### Crystals with the spinel structure: net spin moment per atom, volume per atom and band gap

For 6 crystals with the spinel structure, the table gives the net spin moment per atom, volume per atom and band gap as calculated with r2SCAN using GPAW.

```
crystal  net moment per atom (μB)  volume per atom (Å³)  band gap (eV)
MnGa2O4                      0.00                 10.88          1.552
MgCr2S4                      0.86                 18.84          1.663
V2MnO4                       0.14                 10.95          0.000
MgTi2O4                      0.27                 10.85          0.000
MnFe2O4                      0.71                 10.91          0.000
MnAl2O4                      0.00                  9.92          3.087
```

The volume per atom ranges from 9.92 Å³ for MnAl2O4 to 18.84 Å³ for MgCr2S4. The net spin moment per atom and the volume per atom mostly rise together across the table. MgTi2O4 runs against this: its net spin moment per atom is larger than that of MnGa2O4 (0.27 μB against 0.00 μB), yet its volume per atom is smaller (10.85 Å³ against 10.88 Å³).